Below are the change in volume per atom and distance to the site's neighbours for 9 point defects in crystals that contain carbon. All values are my own calculations, done with PET-OMat-S in UPET.

| crystal | crystal structure | defect | change in volume (%) | mean distance to neighbours (Å) |
|---|---|---|---|---|
| Si4SnC5 | P3m1 | 5% B | 1.20 | 1.969 |
| SiC | P6_3mc | 12.5% Al | 2.18 | 2.000 |
| Nb2C | CdI2 type | Mn-doped, cell of 27 atoms | −1.44 | 2.073 |
| Nb2SnC | P6_3/mmc | 25% N | −0.22 | 2.196 |
| Hf2Mo2CN | Cmmm | B-doped, cell of 24 atoms | 1.59 | 2.244 |
| Ti3NbAl2C2 | P3m1 | 12.5% Ge | 3.87 | 2.364 |
| Si7C | R3 | Al-doped, cell of 32 atoms | 3.48 | 2.477 |
| Si2Ge9C | P3m1 | Sn-doped, cell of 36 atoms | 1.93 | 2.603 |
| TiV3Al2C2 | P3m1 | Ge-doped, cell of 32 atoms | −0.28 | 2.831 |

Set side by side, the changes in volume per atom and distances to the site's neighbours of these crystals show no clear pattern.